# Fluorine interstitials: maximum shift of a host atom and defect formation energy

I calculated the maximum shift of a host atom and defect formation energy of 9 fluorine interstitials with SevenNet-l3i5, using SevenNet, and collected the results in the table below.

| crystal | crystal structure | defect | max. shift of a host atom (Å) | defect formation energy (eV) |
|---|---|---|---|---|
| ZnF2 | P4_2/mnm | F interstitial, cell of 25 atoms | 1.04 | 4.766 |
| RuSi | P2_13 | F interstitial, cell of 33 atoms | 0.93 | 1.035 |
| Ba2ZrHfO6 | P4/mmm | F interstitial, cell of 31 atoms | 0.88 | -0.318 |
| Si2GeO6 | C2 | F interstitial, cell of 37 atoms | 0.49 | 0.022 |
| KAuF4 | I4/mcm | F interstitial, cell of 25 atoms | 0.46 | -0.151 |
| Ge3N4 | P6_3/m | F interstitial, cell of 29 atoms | 0.32 | -0.602 |
| PbTe | rock salt | F interstitial, cell of 33 atoms | 0.27 | -2.508 |
| GaAs | wurtzite | F interstitial, cell of 37 atoms | 0.10 | -2.245 |
| Cu3N | ReO3 type | F interstitial, cell of 33 atoms | 0.09 | -2.080 |

The maximum shift of a host atom ranges from 0.09 Å for the F interstitial in Cu3N up to 1.04 Å for the F interstitial in ZnF2. As a rule, the maximum shift of a host atom is larger where the defect formation energy is higher, though not in every case. This does not hold for the F interstitial in Cu3N and the F interstitial in PbTe: the F interstitial in Cu3N has the higher defect formation energy of the two, -2.080 eV against -2.508 eV, and still the smaller maximum shift of a host atom, 0.09 Å against 0.27 Å.

All defects I list are neutral. Their energies assume that atoms are exchanged with the pure elements.